The table lists the minimum optical phonon frequency, shear modulus, Poisson's ratio and bulk modulus of 15 crystals that contain aluminium, as calculated with PET-OMat-S in UPET 0.3.1.

```
crystal             structure  min. optical phonon at Γ (cm⁻¹)  shear modulus (GPa)  Poisson's ratio  bulk modulus (GPa)
TiNbAl6                  C2/m                           160.11                85.60           0.2012              114.69
NbAl6W                   C2/m                           115.56                87.15           0.2313              133.32
Al4GaN5                   R3m                           111.92               120.61           0.2336              186.21
AlGaAsN            I2_12_12_1                           111.82                62.25           0.2453              101.46
ScAlO3       cubic perovskite                          −257.80               126.60           0.2456              206.66
Sc2AlGaN4                  Cm                           108.93               120.63           0.2460              198.04
AlGa3In2N6                 Cm                            85.77                87.02           0.2559              149.25
TaAl2Ru3               P4/mmm                            92.81               112.26           0.2740              210.97
AlGaIn4Sb6                 Pm                            22.92                19.09           0.2842               37.85
Ti3Al2Cu                 P2/m                            98.49                47.77           0.3110              110.49
TaAlW5Mo                  R3m                           105.38                90.67           0.3366              247.30
Al2SbAs                P4/mmm                           −78.25                18.93           0.3566               59.71
Al3Cu2Ag                   C2                            78.38                28.93           0.3684              100.31
Al2In4Sb3N3              P3m1                            14.74                11.56           0.4011               54.56
TaAl2Pt                I4/mmm                            56.27                21.28           0.4378              164.10
```

Where the Poisson's ratio is higher, the minimum optical phonon frequency is usually lower. Not all crystals follow this pattern. For TaAlW5Mo, the Poisson's ratio is 0.3366 and thus higher than the 0.2456 of ScAlO3, while the minimum optical phonon frequency of TaAlW5Mo (105.38 cm⁻¹) is higher than that of ScAlO3 (−257.80 cm⁻¹). Another exception is found for TaAl2Pt and Al2SbAs. Although TaAl2Pt has the higher Poisson's ratio (0.4378 against 0.3566), its minimum optical phonon frequency of 56.27 cm⁻¹ is higher than that of Al2SbAs (−78.25 cm⁻¹). The minimum optical phonon frequency ranges from −257.80 cm⁻¹ for ScAlO3 to 160.11 cm⁻¹ for TiNbAl6. Although the Poisson's ratio is almost equal for ScAlO3 (0.2456) and Sc2AlGaN4 (0.2460), the minimum optical phonon frequency differs clearly, at −257.80 cm⁻¹ against 108.93 cm⁻¹. As is customary, imaginary phonon frequencies are reported here with a negative sign. A structure for which they appear is not stable in the form considered.